### Table of density and band gap for crystals that contain thallium

This table holds calculated density and band gap for 15 crystals that contain thallium. The method is PBE, and the program is SIESTA 5.4.2. Calculated with PBE, band gaps are usually below the measured ones. PBE tends to give slightly larger volumes than measured. The densities are then slightly too low.

```
crystal             density (g/cm³)  band gap (eV)
AlTl3 (P-6m2)                  9.23           0.00
TlCu2Te2 (I4/mmm)              7.73           0.00
Tl2BiSbTe4 (C2/m)              7.18           0.37
InTlTe2 (I4/mcm)               6.94           0.44
TlSbTe2 (R-3m)                 6.81           0.23
Tl3AsSe4 (I-43m)               6.34           0.52
InTlS2 (R-3m)                  6.30           0.56
Mg2TlCd (F-43m)                6.17           0.00
CsTlF3 (Fm-3m)                 5.62           1.97
RbTlF4 (P4/mbm)                5.15           2.07
Tl2PdCl4 (P4/mmm)              5.03           0.94
TlIO4 (F-43m)                  4.43           1.95
Cs2InTlI4 (P2/m)               4.39           2.60
Na2LiTlF6 (Fm-3m)              4.26           3.27
Cs4In3TlI8 (P-3m1)             4.23           2.52
```

Crystals with a higher density mostly have a smaller band gap. InTlTe2 and Mg2TlCd go against this. InTlTe2 has the higher density, 6.94 g/cm³ to 6.17 g/cm³, while its band gap of 0.44 eV is larger than the 0.00 eV of Mg2TlCd.